The following table collects the calculated distance to the site's neighbours, change in volume per atom and maximum gap near the Fermi level of 9 point defects in crystals that contain oxygen. The calculations were carried out in VASP 6.6.1 at the r2SCAN level.

| crystal | crystal structure | defect | mean distance to neighbours (Å) | change in volume (%) | max. gap near the Fermi level (eV) |
|---|---|---|---|---|---|
| Na2O | antifluorite | Li-doped, cell of 48 atoms | 2.261 | -1.21 | 2.731 |
| ScAl3O6 | R3 | 8.33% N | 2.003 | 1.36 | 3.178 |
| Mg4ZnO5 | C2/m | 25% Li | 2.150 | -1.72 | 4.590 |
| SiO2 | P3_221 | Ga-doped, cell of 27 atoms | 1.814 | 3.40 | 5.912 |
| ScAlO3 | R32 | Ge-doped, cell of 40 atoms | 2.073 | 1.64 | 3.016 |
| Cu2O | Pn-3m | 25% N | 1.813 | -0.89 | 0.992 |
| MgZn5O6 | C222 | Al-doped, cell of 24 atoms | 1.796 | -0.12 | 1.582 |
| Al2O3 | R-3 | P-doped, cell of 40 atoms | 2.294 | 4.50 | 2.889 |
| SrWO4 | I4_1/a | Mo-doped, cell of 24 atoms | 1.778 | -0.16 | 4.364 |

With respect to the maximum gap near the Fermi level, the extremes are Ga-doped SiO2 at 5.912 eV and Cu2O with 25% N at 0.992 eV. A relation between the maximum gap near the Fermi level and the change in volume per atom is not apparent from these data.